Using SIESTA 5.4.2 with PBE, the maximum zone-centre phonon frequency without LO shift, elastic constant C33, elastic constant C11 and density of states near the Fermi level were calculated for 10 crystals of space group P3m1, and the table below presents them side by side.

```
crystal     max. phonon at Γ, no LO shift (cm⁻¹)  C33 (GPa)  C11 (GPa)  DOS within 0.2 eV of the Fermi level (states/eV per atom)
MgGeSbN                                   609.67      89.17        110                                                        0.1
CdGeN2                                    765.66     267.46        149                                                        0.2
AlGa2SbN2                                 679.94      21.43        175                                                        0.2
CaMn2AsP                                  340.07     118.89        101                                                        0.3
NiCu2AuSn4                                236.42     151.47        124                                                        0.3
PdPtBiSb                                  168.56     139.45        125                                                        0.6
NbWCO                                     750.73     525.34        270                                                        0.9
HfCuN2                                    627.28     316.95        319                                                        0.9
VWCO                                      804.02     503.76        273                                                        0.9
La2MgAu2Sn                                233.95      53.86         89                                                        1.0
```

The two ends of the table in maximum zone-centre phonon frequency without LO shift are VWCO, with 804.02 cm⁻¹, and PdPtBiSb, with 168.56 cm⁻¹, the former having the highest maximum zone-centre phonon frequency without LO shift and the latter the lowest maximum zone-centre phonon frequency without LO shift. The table suggests that the maximum zone-centre phonon frequency without LO shift follows the elastic constant C11 in the same direction, so that a higher elastic constant C11 generally goes along with a higher maximum zone-centre phonon frequency without LO shift. PdPtBiSb and CaMn2AsP run against this tendency. PdPtBiSb has the higher elastic constant C11 (125 GPa against 101 GPa), while its maximum zone-centre phonon frequency without LO shift of 168.56 cm⁻¹ is lower than the 340.07 cm⁻¹ of CaMn2AsP. If we separate out the 4 crystals that contain nitrogen, their mean maximum zone-centre phonon frequency without LO shift is 670.64 cm⁻¹, while the others average 422.29 cm⁻¹.